Calculated electron affinity, minimum direct gap and ionisation energy for films with (11-20) faces

GPAW 26.7.0 was used with PBEsol for all entries. The table holds electron affinity, minimum direct gap and ionisation energy. It covers 10 films with (11-20) faces. A separate method was used for the structures. They were relaxed with PBE first.

| crystal | crystal structure | film | electron affinity (eV) | minimum direct gap (eV) | ionisation energy (eV) |
|---|---|---|---|---|---|
| Cd2Hg2SeS3(11-20) | P3m1 | 8.5 Å | 4.7 | 1.231 | 5.90 |
| Cd3SeS2(11-20) | P3m1 | 8.5 Å | 4.4 | 1.535 | 5.97 |
| GeSnTeSe(11-20) | R3m | 19.1 Å | 4.2 | 0.477 | 4.70 |
| Ga2SbAs(11-20) | P3m1 | 10.6 Å | 4.1 | 0.718 | 4.85 |
| CuAgBr2(11-20) | P3m1 | 8.3 Å | 4.1 | 1.245 | 5.34 |
| MgZnO2(11-20) | P3m1 | 8.2 Å | 3.8 | 2.001 | 5.84 |
| AlGaSbP(11-20) | R3m | 4.1 Å | 3.8 | 1.637 | 5.41 |
| NaS(11-20) | P6_3/mmc | 11.3 Å | 3.0 | 1.156 | 4.16 |
| SrCaCu2Sb2(11-20) | P-3m1 | 4.5 Å | 2.9 | 1.075 | 4.01 |
| NaYF4(11-20) | R-3m | 5.9 Å | 2.1 | 5.883 | 8.02 |

Among these crystals, NaYF4(11-20) has the largest minimum direct gap. GeSnTeSe(11-20) has the smallest one. The minimum direct gap tends to follow the ionisation energy. Crystals whose ionisation energy is higher mostly have a minimum direct gap that is larger. Not every pair fits. Cd2Hg2SeS3(11-20) has the higher ionisation energy, 5.90 eV compared with 5.41 eV for AlGaSbP(11-20). Its minimum direct gap, 1.231 eV, is smaller than the 1.637 eV of AlGaSbP(11-20).